The table below lists shear modulus, bulk modulus and longitudinal speed of sound for 19 crystals that contain germanium, all calculated with HSE06 in the unnamed code. Not all of these crystals need exist outside of calculations, since calculations of this kind do not show whether they can be made.

| crystal | structure | shear modulus (GPa) | bulk modulus (GPa) | longitudinal speed of sound (km/s) |
|---|---|---|---|---|
| VMoSi2Ge2 | Aem2 | 146.6 | 190.56 | 7.41 |
| PdGe | Pnma | 50.6 | 138.17 | 4.71 |
| RuMoGe | P-6m2 | 102.3 | 266.11 | 6.20 |
| NbRuGe | P-6m2 | 99.4 | 235.34 | 6.14 |
| Ti4Ni3PtGe4 | P-43m | 86.5 | 165.74 | 6.05 |
| TiGeN2O | Cc | 43.8 | 100.79 | 6.68 |
| Ca6SiGeO2 | P4/mmm | 55.2 | 63.64 | 6.80 |
| Si3Ge2SnN8 | Pm | 85.0 | 201.73 | 8.30 |
| Zr3TiNi4Ge4 | P-43m | 91.1 | 154.10 | 6.16 |
| NiSiGe | P4/mmm | 41.5 | 136.89 | 5.55 |
| RuGe2 | I4/mcm | 86.2 | 179.59 | 5.74 |
| TiGe3N4O2 | P1 | 54.2 | 91.44 | 6.38 |
| ZnGeP2 | P-4m2 | 53.8 | 83.61 | 6.13 |
| CdRe3Ge2 | P6/mmm | 92.0 | 203.99 | 5.07 |
| NiGe2 | fluorite | 36.0 | 120.82 | 4.78 |
| W2SiGe3 | Amm2 | 180.1 | 209.76 | 6.21 |
| TiPtGe | half-Heusler | 72.4 | 174.03 | 5.19 |
| CaGeO3 | cubic perovskite | 134.8 | 206.18 | 8.67 |
| VMoGe4 | Cmme | 133.4 | 171.70 | 6.49 |

RuMoGe shows the highest bulk modulus in the table (266.11 GPa), while Ca6SiGeO2 shows the lowest (63.64 GPa). Crystals with a higher shear modulus tend to have a higher bulk modulus as well.

Compared with NiSiGe, Ca6SiGeO2 has a higher shear modulus, 55.2 GPa against 41.5 GPa. Even so, its bulk modulus of 63.64 GPa is lower than that of NiSiGe, 136.89 GPa. The 3 crystals that contain ruthenium have a mean bulk modulus of 227.01 GPa. The others average 150.82 GPa.